**Results for crystals that contain zirconium: band gap and effective electron mass**

We start with 12 crystals that contain zirconium. Their band gap and effective electron mass were calculated with PBEsol+U in SIESTA 5.4.2, and the table shows the results. Before these calculations, the structures had been relaxed with another method, PBE. Unlike the other columns, the mean atomic mass needs no calculation of this kind, since it is fixed by the formula.

| crystal | structure | band gap (eV) | mean atomic mass (u) | electron mass (mₑ) |
|---|---|---|---|---|
| Ba2SrZr3O9 | Pmm2 | 3.02 | 52.0 | 0.5 |
| ZrTi2Pb3O9 | P4mm | 2.26 | 63.5 | 0.3 |
| ZrHfTi2O8 | P2 | 3.04 | 41.1 | 0.7 |
| ZrHfSi2O8 | P2 | 3.50 | 37.8 | 1.6 |
| NaZr2BiO6 | C2/m | 3.27 | 51.0 | 1.5 |
| ZrHfSi2O8 | I-4 | 4.13 | 37.8 | 6.2 |
| ZrHfSiO6 | P3m1 | 2.34 | 43.8 | 1.5 |
| ZrTi5N4O6 | Cm | 2.17 | 30.2 | 1.6 |
| ZrHfGe2O8 | I-4 | 3.76 | 45.2 | 0.8 |
| NaZrTiBiO6 | Cm | 3.27 | 46.7 | 1.7 |
| ZrHfGe2O8 | P2 | 3.13 | 45.2 | 0.6 |
| ZrHf2SnO8 | Pmm2 | 2.26 | 57.9 | 0.4 |

A higher mean atomic mass and a smaller effective electron mass tend to go together in these crystals, even if not every crystal fits the pattern. Not every pair follows this pattern. Compare NaZrTiBiO6 and ZrHfTi2O8: NaZrTiBiO6 has the higher mean atomic mass, 46.7 u to 41.1 u, and still its effective electron mass, 1.7 mₑ, is larger than the 0.7 mₑ of ZrHfTi2O8. We see a further exception when NaZr2BiO6 is compared with ZrHfGe2O8 (P2). Here NaZr2BiO6 has the higher mean atomic mass, 51.0 u against 45.2 u for ZrHfGe2O8 (P2). Its effective electron mass, however, is larger: 1.5 mₑ for NaZr2BiO6 and 0.6 mₑ for ZrHfGe2O8 (P2). If we separate out the 3 crystals that contain silicon, their effective electron mass averages 3.1 mₑ, against 0.9 mₑ for the others. The effective electron mass ranges from 0.3 mₑ for ZrTi2Pb3O9 up to 6.2 mₑ for ZrHfSi2O8 (I-4).